Below are 9 crystals that contain sulfur. Their minimum direct gaps were computed at the LDA level with FLEUR. The crystal structures were relaxed beforehand with rev-vdW-DF2. The mean atomic mass is not a calculated result. It follows directly from the chemical formula.

| crystal | structure | mean atomic mass (u) | minimum direct gap (eV) |
|---|---|---|---|
| W2Te2SeS | P3m1 | 122 | 0.364 |
| Sn4SeS3 | Imm2 | 81 | 0.425 |
| Ge2As2Te4S | R3m | 93 | 0.475 |
| SnS | Cmcm | 75 | 0.565 |
| HgSnS2 | R3m | 96 | 0.790 |
| GeSnS2 | Pmn2_1 | 64 | 1.095 |
| GeSnS2 | Pmc2_1 | 64 | 1.138 |
| Zn3Se2S | P4/nmm | 64 | 1.474 |
| MgPbS2 | R3m | 74 | 1.614 |

The mean atomic mass and the minimum direct gap are roughly opposed here. A higher mean atomic mass generally comes with a smaller minimum direct gap. HgSnS2 and Sn4SeS3 run against this tendency. Although HgSnS2 has the higher mean atomic mass (96 u, compared with 81 u for Sn4SeS3), its minimum direct gap of 0.790 eV is larger than the 0.425 eV of Sn4SeS3. The largest minimum direct gap in the table belongs to MgPbS2, at 1.614 eV. The smallest belongs to W2Te2SeS, at 0.364 eV.